## Crystals of space group Cm that contain sulfur, calculated effective hole mass, mean nearest-neighbour distance and minimum direct gap

For 18 crystals of space group Cm that contain sulfur, we calculated the effective hole mass, mean nearest-neighbour distance and minimum direct gap with PBE+D3(BJ), using the unnamed plane-wave code. The results are collected in the table below.

| crystal | hole mass (mₑ) | mean nearest-neighbour distance (Å) | minimum direct gap (eV) |
|---|---|---|---|
| In8TeSe6S | 0.11 | 2.6527 | 0.3 |
| In3TeSeS | 0.22 | 2.6454 | 0.4 |
| Ga8Se7S | 0.24 | 2.4412 | 0.9 |
| AlGa2In3Se3S3 | 0.28 | 2.4898 | 0.8 |
| ZrHf2Se4S2 | 0.32 | 2.5967 | 0.6 |
| Hf3SeS5 | 0.41 | 2.5450 | 0.8 |
| Al8Se7S | 0.44 | 2.4262 | 1.3 |
| WMo3S8 | 0.68 | 2.4007 | 1.5 |
| W2MoSeS5 | 0.68 | 2.4155 | 1.5 |
| W2MoSe2S4 | 0.73 | 2.4287 | 1.5 |
| WMo3Se4S4 | 0.82 | 2.4404 | 1.3 |
| Mo3Se5S | 0.86 | 2.4819 | 1.4 |
| W2Mo2Se7S | 0.88 | 2.4975 | 1.2 |
| Mo3TeSeS4 | 0.90 | 2.4439 | 1.3 |
| WMo3Se6S2 | 0.93 | 2.4654 | 1.2 |
| W4Te3S5 | 0.94 | 2.4810 | 1.0 |
| Mo4TeSe4S3 | 0.98 | 2.4876 | 1.1 |
| WTeS | 1.08 | 2.5021 | 1.4 |

In8TeSe6S has the largest mean nearest-neighbour distance in the table, 2.6527 Å, and WMo3S8 the smallest, 2.4007 Å. In most cases, the crystal with the larger minimum direct gap has the smaller mean nearest-neighbour distance. Compare WTeS and Ga8Se7S: WTeS has a larger minimum direct gap, 1.4 eV against 0.9 eV, and still its mean nearest-neighbour distance of 2.5021 Å is larger than the 2.4412 Å of Ga8Se7S.